The table lists the change in volume per atom, distance to the site's neighbours and maximum gap near the Fermi level of 9 point defects in crystals that contain caesium. All values were calculated with PBEsol in Quantum ESPRESSO 7.5.

| crystal | crystal structure | defect | change in volume (%) | mean distance to neighbours (Å) | max. gap near the Fermi level (eV) |
|---|---|---|---|---|---|
| CsHSO4 | P2_1/c | N-doped, cell of 28 atoms | 1.5 | 1.342 | 4.44 |
| Cs3CuO | P6_3/mmc | N-doped, cell of 30 atoms | 1.3 | 2.861 | 0.57 |
| Cs2YAgCl6 | Fm-3m | Zn-doped, cell of 40 atoms | 0.1 | 2.677 | 2.19 |
| CsCuO | Cmcm | 8.33% F | 0.1 | 2.100 | 0.68 |
| CsMnF3 | cubic perovskite | Cu-doped, cell of 30 atoms | 0.0 | 2.263 | 0.87 |
| CsCdF3 | cubic perovskite | Rb-doped, cell of 40 atoms | -0.4 | 3.121 | 3.14 |
| Cs2Hg3S4 | Ibam | 12.5% Ba | -1.0 | 3.260 | 1.52 |
| CsRb3H4 | Pm-3m | K-doped, cell of 32 atoms | -2.6 | 2.851 | 2.39 |
| Cs3BrCl2 | P-3m1 | O-doped, cell of 24 atoms | -2.7 | 3.259 | 2.88 |

The largest distance to the site's neighbours in the table belongs to Cs2Hg3S4 with 12.5% Ba, with 3.260 Å. The smallest belongs to N-doped CsHSO4, with 1.342 Å. The table shows a tendency. A larger distance to the site's neighbours usually comes with a smaller change in volume per atom. An exception appears with N-doped Cs3CuO and Cu-doped CsMnF3. With 2.861 Å, N-doped Cs3CuO has the larger distance to the site's neighbours, while Cu-doped CsMnF3 has 2.263 Å. The change in volume per atom of N-doped Cs3CuO, 1.3 %, is larger than the 0.0 % of Cu-doped CsMnF3. A further counterexample is Rb-doped CsCdF3 compared with K-doped CsRb3H4. The distance to the site's neighbours of Rb-doped CsCdF3 is 3.121 Å. The distance to the site's neighbours of K-doped CsRb3H4 is 2.851 Å. Even so, the change in volume per atom of Rb-doped CsCdF3 is larger: -0.4 % for Rb-doped CsCdF3 against -2.6 % for K-doped CsRb3H4. A similar distance to the site's neighbours does not imply a similar change in volume per atom. Cs2Hg3S4 with 12.5% Ba has 3.260 Å and O-doped Cs3BrCl2 has 3.259 Å. The changes in volume per atom are -1.0 % and -2.7 %. The mean distance to the site's neighbours is 2.101 Å for the 3 crystals that contain oxygen. For the rest it is 2.905 Å.